## Crystals that contain gallium: calculated minimum direct gaps

For this numerical experiment the minimum direct gaps of 11 crystals that contain gallium were calculated with r2SCAN+rVV10, using VASP 6.6.1, and the results are collected in the following table. Before these calculations, the crystal structures had been relaxed with PBEsol. The mean atomic mass listed for each crystal follows from its formula alone and does not come from the calculations.

\begin{tabular}{lrrr}
\hline
crystal & structure & minimum direct gap (eV) & mean atomic mass (u) \\
\hline
GaB3SbAs3 & R3m & 0.2 & 56.08 \\
GaInN2 & P3m1 & 0.6 & 53.14 \\
Ga8SbAs6P & Pmm2 & 0.8 & 72.50 \\
Y6ScGaN8 & C2/m & 1.0 & 47.51 \\
AlGa2InP4 & P-42m & 1.8 & 50.64 \\
GaAlP2 & R3m & 2.3 & 39.66 \\
ScGaInN3 & P3m1 & 2.3 & 45.25 \\
ScGaB2N4 & Cm & 2.5 & 24.04 \\
AlGaB2N4 & P3m1 & 3.3 & 21.79 \\
ScGaN2 & R-3m & 3.4 & 35.67 \\
Sr2TaGaO6 & I4/m & 4.6 & 52.19 \\
\hline
\end{tabular}

On the whole, the mean atomic mass is lower where the minimum direct gap is larger, even if not every pair of crystals follows this pattern. One pair that departs from this trend is Sr2TaGaO6 and GaAlP2. Although the minimum direct gap of Sr2TaGaO6 is larger (4.6 eV compared with 2.3 eV), its mean atomic mass of 52.19 u is higher than the 39.66 u found for GaAlP2.